Calculation results for sheets that contain sulfur, ionisation energy, electron affinity, effective electron mass and effective hole mass

The table covers 8 sheets that contain sulfur. Its columns give the ionisation energy, electron affinity, effective electron mass and effective hole mass. Every value comes from a calculation with r2SCAN in VASP 6.6.1. Relaxation of the structures was done first, with PBE+D3(BJ).

```json
[
  {"crystal": "WTeS", "form": "single layer", "ionisation energy (eV)": 4.97, "electron affinity (eV)": 3.466, "electron mass (mₑ)": 0.59, "hole mass (mₑ)": 1.825},
  {"crystal": "MoS2", "form": "5 layers", "ionisation energy (eV)": 5.40, "electron affinity (eV)": 4.413, "electron mass (mₑ)": 0.63, "hole mass (mₑ)": 0.652},
  {"crystal": "PtS2", "form": "3 layers", "ionisation energy (eV)": 5.61, "electron affinity (eV)": 4.909, "electron mass (mₑ)": 0.38, "hole mass (mₑ)": 0.898},
  {"crystal": "HfSeS", "form": "2 layers", "ionisation energy (eV)": 6.08, "electron affinity (eV)": 5.080, "electron mass (mₑ)": 0.40, "hole mass (mₑ)": 0.218},
  {"crystal": "Zr2Hf2Se3S5", "form": "single layer", "ionisation energy (eV)": 6.19, "electron affinity (eV)": 5.256, "electron mass (mₑ)": 0.40, "hole mass (mₑ)": 0.221},
  {"crystal": "Pd3P2S8", "form": "2 layers", "ionisation energy (eV)": 6.56, "electron affinity (eV)": 4.727, "electron mass (mₑ)": 2.76, "hole mass (mₑ)": 1.165},
  {"crystal": "HfS2", "form": "3 layers", "ionisation energy (eV)": 6.64, "electron affinity (eV)": 5.198, "electron mass (mₑ)": 0.45, "hole mass (mₑ)": 0.312},
  {"crystal": "HfSn2S6", "form": "2 layers", "ionisation energy (eV)": 6.90, "electron affinity (eV)": 5.619, "electron mass (mₑ)": 0.62, "hole mass (mₑ)": 0.407}
]
```

In ionisation energy, HfSn2S6 leads the table with 6.90 eV. WTeS comes last with 4.97 eV. Where the ionisation energy is higher, the electron affinity is mostly larger too. Pd3P2S8 is an exception. Its ionisation energy is higher than that of HfSeS, 6.56 eV against 6.08 eV. Yet its electron affinity is smaller, 4.727 eV against 5.080 eV. Split the table in two. The 4 crystals that contain hafnium average 6.45 eV in ionisation energy. The others average 5.63 eV.